### Table of electron affinity, band gap and ionisation energy for films with (11-20) faces

This entry holds the electron affinity, band gap and ionisation energy of 6 films with (11-20) faces, as calculated with WC in SIESTA. Before these calculations, all structures were relaxed with r2SCAN.

```
crystal            crystal structure             film  electron affinity (eV)  band gap (eV)  ionisation energy (eV)
YAlO3(11-20)                    R-3c            5.3 Å                    2.09           4.15                   6.243
BaS(11-20)                 NiAs type            8.7 Å                    1.78           1.99                   3.773
ZnIn4P4S(11-20)                  R3m            4.1 Å                    3.59           1.82                   5.419
Ge3Sn(11-20)                    P3m1  8.3 Å, H-capped                    3.32           1.23                   4.554
GeSn4Te4Se(11-20)                R3m            6.5 Å                    4.09           0.64                   4.731
TiSiC2(11-20)                   P3m1            4.9 Å                    3.58           0.38                   3.961
```

Crystals with a larger electron affinity tend to have a smaller band gap, though not in every case. For YAlO3(11-20) and BaS(11-20) the order is different: YAlO3(11-20) has the larger electron affinity (2.09 eV versus 1.78 eV), while its band gap (4.15 eV) is larger than that of BaS(11-20) (1.99 eV). Of all entries, YAlO3(11-20) shows the largest band gap (4.15 eV) and TiSiC2(11-20) the smallest (0.38 eV).